## Minimum direct gaps of crystals that contain sulfur

The table holds 14 crystals that contain sulfur. It lists their minimum direct gaps. GPAW 26.7.0 was used to compute these with HSE06@PBE. All structures had been relaxed with PBEsol before this step. The column for mean atomic mass needs no calculation. It follows directly from the formula.

| crystal | structure | minimum direct gap (eV) | mean atomic mass (u) |
|---|---|---|---|
| Cd4SeS3 | P-43m | 1.82 | 78.10 |
| Be3CdSe3S | R3m | 3.46 | 51.05 |
| BaNa4S2Br2 | P4/mmm | 3.22 | 50.36 |
| K3SbS3 | R3c | 3.50 | 47.89 |
| Cs2S3N2O3 | Pm | 2.37 | 43.80 |
| GaInTeS | Pmn2_1 | 1.54 | 86.05 |
| BaS | rock salt | 3.18 | 84.70 |
| K2S3N2O3 | Pm | 2.20 | 25.04 |
| ZnS | NiAs type | 3.02 | 48.72 |
| KCSN | Pbcm | 5.23 | 24.29 |
| Na2SO4 | Cmcm | 7.22 | 20.29 |
| Ag5SbS4 | Cmc2_1 | 1.30 | 78.94 |
| Y8Te3SO8 | P4/mmm | 2.53 | 62.70 |
| Na2PS3 | C2/m | 4.18 | 28.86 |

The largest minimum direct gap belongs to Na2SO4, with 7.22 eV. The smallest belongs to Ag5SbS4, with 1.30 eV. The mean atomic mass mostly falls as the minimum direct gap grows. A few crystals may break this pattern. Be3CdSe3S and K2S3N2O3 go against this tendency. Be3CdSe3S has the larger minimum direct gap, 3.46 eV against 2.20 eV. Yet its mean atomic mass is higher, 51.05 u against 25.04 u. BaNa4S2Br2 has a minimum direct gap of 3.22 eV, and BaS one of 3.18 eV. These are nearly equal. The mean atomic mass is 50.36 u for BaNa4S2Br2 but 84.70 u for BaS. Among the crystals here, 3 contain sodium. For these, the minimum direct gap averages 4.87 eV. For all others it averages 2.74 eV.